For 14 crystals of three elements, we calculated the maximum zone-centre phonon frequency without LO shift and minimum optical phonon frequency with SevenNet-l3i5, using SevenNet, and the results are collected in the table below. The column for mean atomic mass is derived from each formula and does not depend on the calculations.

| crystal | structure | max. phonon at Γ, no LO shift (cm⁻¹) | mean atomic mass (u) | min. optical phonon at Γ (cm⁻¹) |
|---|---|---|---|---|
| Ge2BC2 | I4/mmm | 1829.8 | 36.0 | -388 |
| Ca3BN3 | P4/mmm | 1725.2 | 24.7 | 99 |
| Si3SnO8 | Immm | 879.7 | 27.6 | 88 |
| CaTeO4 | I4_1/a | 718.6 | 38.6 | 72 |
| Al2SnC2 | P-3m1 | 645.3 | 39.3 | -149 |
| TiMoN2 | P6_3/mmc | 558.4 | 43.0 | -156 |
| Ag2Sn2C3 | R3m | 550.4 | 69.9 | -43 |
| Lu3In2N5 | C2/m | 544.5 | 82.5 | 91 |
| LuAsO3 | R-3c | 522.4 | 59.6 | -240 |
| BePbS2 | R-3m | 348.0 | 70.1 | -288 |
| FePt3Si4 | R3 | 344.4 | 94.2 | 71 |
| Al2SbP | R-3m | 269.9 | 51.7 | 69 |
| HgPbS2 | R-3m | 238.6 | 118.0 | 16 |
| TlSnF3 | cubic perovskite | 156.8 | 76.0 | -112 |

The values of the maximum zone-centre phonon frequency without LO shift span from 156.8 cm⁻¹, found for TlSnF3, to 1829.8 cm⁻¹, found for Ge2BC2. In general, the maximum zone-centre phonon frequency without LO shift is lower where the mean atomic mass is higher, although the trend is not strict. Compare Lu3In2N5 with Al2SbP. The mean atomic mass is higher for Lu3In2N5 (82.5 u against 51.7 u), but the maximum zone-centre phonon frequency without LO shift of Lu3In2N5 is higher (544.5 cm⁻¹ against 269.9 cm⁻¹).

Where the table lists a negative phonon frequency, this should be read as an imaginary frequency, which means the structure is not stable in this form.